Band gaps of crystals of space group P2/m that contain chlorine

This table gathers calculated values of band gaps for 15 crystals of space group P2/m that contain chlorine. The calculations used LDA and were run in GPAW 26.7.0. We used structures previously relaxed at the PBE+D3(BJ) level. The mean atomic mass is not a calculated result but follows directly from the formula. Calculations of this kind do not show whether all of these crystals can be made, and some of them exist only on paper.

```
crystal,band gap (eV),mean atomic mass (u)
ScTaP2Cl2,0.0,59.79
ScTaBi2Cl2,0.0,119.13
NbAlBi2Cl2,0.0,101.46
ScTaSb2Cl2,0.0,90.05
NbAlAs2Cl2,0.0,56.77
ScTaAs2Cl2,0.0,74.44
InCuCl4,0.2,53.36
ScCuCl4,0.4,41.72
CuSbCl4,0.6,54.52
YCuCl4,1.0,49.04
MnPbI2Cl2,1.3,97.81
Al2PBrCl2,1.8,39.29
ZnCdCl4,3.4,53.27
CaZnCl4,3.5,41.21
MgZnCl4,4.0,38.58
```

The 3 crystals that contain zinc have a mean band gap of 3.6 eV, compared with 0.4 eV for the rest. The band gap and the mean atomic mass broadly move in opposite directions: where the band gap is larger, the mean atomic mass is mostly lower. Compare MnPbI2Cl2 and NbAlAs2Cl2: the band gap is larger for MnPbI2Cl2 (1.3 eV against 0.0 eV), while the mean atomic mass of MnPbI2Cl2 is higher (97.81 u against 56.77 u). Another counterexample comes from ZnCdCl4 and ScCuCl4. Although ZnCdCl4 shows the larger band gap of the two, at 3.4 eV against 0.4 eV, its mean atomic mass is higher, with 53.27 u for ZnCdCl4 and 41.72 u for ScCuCl4.